For each of 10 crystals that contain gallium, we calculated the bulk modulus and elastic constant C44 with LDA, using VASP 6.6.1, and the results are collected in the table below.

```
crystal      structure  bulk modulus (GPa)  C44 (GPa)
YScGaN3           P3m1              208.65       86.2
LuGaO3             R3c              169.85       69.7
Li3Ga            Fm-3m               31.91       36.2
AlGa2Sb3          P3m1               56.01       28.3
ScGaIn2O6           R3              195.17       72.9
Li5GaTeN2       P4/mmm               44.76       14.9
AlGa4P5            R3m               90.00       47.7
AlGa2InO6           R3              222.07       85.6
Ga2InN3           P3m1              175.97       69.0
GaP        zinc blende               89.70       70.8
```

At one end of the range is YScGaN3, whose elastic constant C44 is highest in the table at 86.2 GPa, and at the other end is Li5GaTeN2, whose elastic constant C44 is lowest, at 14.9 GPa. If you sort the table by bulk modulus, you will find that a higher bulk modulus generally means a higher elastic constant C44. Not every pair follows this pattern. Compare Ga2InN3 and GaP: Ga2InN3 has the higher bulk modulus, 175.97 GPa to 89.70 GPa, and still its elastic constant C44, 69.0 GPa, is lower than the 70.8 GPa of GaP. The 3 crystals that contain oxygen have a mean elastic constant C44 of 76.1 GPa, while the rest average 50.4 GPa.